### Calculated lattice parameter a, lattice parameter b and shear modulus of crystals of space group P2_1 that contain nickel

The table lists the lattice parameter a, lattice parameter b and shear modulus of 11 crystals of space group P2_1 that contain nickel, calculated with PET-OMat-S in UPET.

\begin{tabular}{lrrr}
\hline
crystal & a (Å) & b (Å) & shear modulus (GPa) \\
\hline
Ni2Sb2PCl & 6.09 & 5.92 & 32 \\
Ni2BiAsP2 & 5.80 & 5.90 & 46 \\
Ni2AsPS2 & 5.62 & 5.62 & 60 \\
Ni2TeCS2 & 5.33 & 5.96 & 31 \\
NiRuGe2 & 4.78 & 4.80 & 62 \\
Al2NiPt & 4.77 & 4.80 & 78 \\
NiMoSi2 & 4.74 & 4.64 & 72 \\
Ni2SiGe & 4.65 & 4.56 & 33 \\
Al2CoNi & 4.60 & 4.60 & 71 \\
NiRuSi2 & 4.60 & 4.64 & 93 \\
FeNiSi2 & 4.44 & 4.46 & 110 \\
\hline
\end{tabular}

Of all crystals listed, Ni2TeCS2 has the largest lattice parameter b (5.96 Å), while FeNiSi2 has the smallest lattice parameter b (4.46 Å). The lattice parameter a mostly increases with the lattice parameter b, so a larger lattice parameter b usually means a larger lattice parameter a.

Ni2TeCS2 and Ni2BiAsP2 run against this tendency. Ni2TeCS2 has the larger lattice parameter b of the two (5.96 Å against 5.90 Å), yet its lattice parameter a is smaller (5.33 Å against 5.80 Å). The 3 crystals that contain phosphorus have a mean lattice parameter b of 5.81 Å, compared with 4.81 Å for the others.